Calculations with PBE in SIESTA 5.4.2 give the lattice parameter a, elastic constant C13 and transverse speed of sound of the 6 crystals of space group P4/nmm collected in the table.

| crystal | a (Å) | C13 (GPa) | transverse speed of sound (km/s) |
|---|---|---|---|
| NaZnP | 4.057 | 24 | 2.8 |
| NaHgP | 4.393 | 27 | 1.5 |
| LaZnPO | 4.053 | 37 | 2.6 |
| ZrAl2Cu | 4.036 | 65 | 3.4 |
| FeAgAs | 3.914 | 81 | 2.1 |
| HfSiS | 3.546 | 83 | 3.4 |

Looking down the column for elastic constant C13, we find the highest value for HfSiS (83 GPa) and the lowest for NaZnP (24 GPa). On the whole, the lattice parameter a is smaller where the elastic constant C13 is higher, though the tendency is not without exceptions. Compare NaHgP with NaZnP. The elastic constant C13 of NaHgP is 27 GPa, that of NaZnP 24 GPa, and yet the lattice parameter a of NaHgP (4.393 Å) is larger than that of NaZnP (4.057 Å). Averaged over the 3 crystals that contain phosphorus, the elastic constant C13 is 29 GPa. Over the remaining crystals it is 76 GPa.